Table of mean nearest-neighbour distance and degree of spin polarisation near the Fermi level for crystals that contain manganese

Each row is one of 10 crystals that contain manganese. The columns hold the mean nearest-neighbour distance and degree of spin polarisation near the Fermi level. We calculated them in VASP with PBE.

| crystal | structure | mean nearest-neighbour distance (Å) | degree of spin polarisation (%) |
|---|---|---|---|
| MnPd3 | I4/mmm | 2.77 | 5 |
| Mn2PdPt | Pmmm | 2.71 | 31 |
| MnZn3 | P-6m2 | 2.65 | 14 |
| Ti2MnOs | Heusler | 2.64 | 34 |
| MgMnGe | P4/nmm | 2.59 | 29 |
| SrMn2Si2 | P4mm | 2.50 | 52 |
| MnNi | R-3m | 2.47 | 3 |
| MnFe2Ge | Heusler | 2.46 | 94 |
| Mn2O3 | R-3c | 2.00 | 56 |
| MnCrC2O6 | R-3 | 1.48 | 100 |

Compare the degree of spin polarisation near the Fermi level with the mean nearest-neighbour distance. On the whole, a higher degree of spin polarisation near the Fermi level comes with a smaller mean nearest-neighbour distance. Mn2PdPt and MnNi break the pattern. Mn2PdPt has the higher degree of spin polarisation near the Fermi level, at 31 % against 3 %. Its mean nearest-neighbour distance, 2.71 Å, is larger than the 2.47 Å of MnNi. The degree of spin polarisation near the Fermi level spans a range from 3 % for MnNi to 100 % for MnCrC2O6.